### Crystals of two elements compared by cohesive energies

For 15 crystals of two elements we computed the cohesive energies at the RPA@HF level in VASP 6.6.1. The results are given in the following table. For the structures, we relied on a prior relaxation with r2SCAN+rVV10. The mean atomic mass column is derived from the formula alone and is not part of the computed results.

\begin{tabular}{lrrr}
\hline
crystal & structure & mean atomic mass (u) & cohesive energy (eV/atom) \\
\hline
BN & P-6m2 & 12.4 & 6.5 \\
BN & P6\_3/mmc & 12.4 & 6.5 \\
BN & Fmm2 & 12.4 & 6.5 \\
BN & zinc blende & 12.4 & 6.5 \\
CO2 & rutile & 14.7 & 5.2 \\
CO2 & Pbcn & 14.7 & 5.2 \\
CO2 & P4\_2/mnm & 14.7 & 5.2 \\
MgC2 & rutile & 16.1 & 5.0 \\
CS2 & rutile & 25.4 & 3.7 \\
MgS & Cmcm & 28.2 & 3.6 \\
ZnS & Cmcm & 48.7 & 2.5 \\
CdS & Cmcm & 72.2 & 2.3 \\
PbO & P4/nmm & 111.6 & 3.7 \\
PbS & P4/nmm & 119.6 & 3.1 \\
PbS & Cmcm & 119.6 & 3.3 \\
\hline
\end{tabular}

If we take only the 4 crystals that contain boron, the mean cohesive energy is 6.5 eV/atom. For the rest it is 3.9 eV/atom. Broadly speaking, the crystals whose mean atomic mass is higher are the ones whose cohesive energy is lower. For PbS (Cmcm) against CdS it works the other way: the higher mean atomic mass belongs to PbS (Cmcm) (119.6 u against 72.2 u), but the cohesive energy of PbS (Cmcm) is higher (3.3 eV/atom against 2.3 eV/atom). Likewise, PbO has a higher mean atomic mass than ZnS (111.6 u vs. 48.7 u) but a cohesive energy that is higher (3.7 eV/atom vs. 2.5 eV/atom).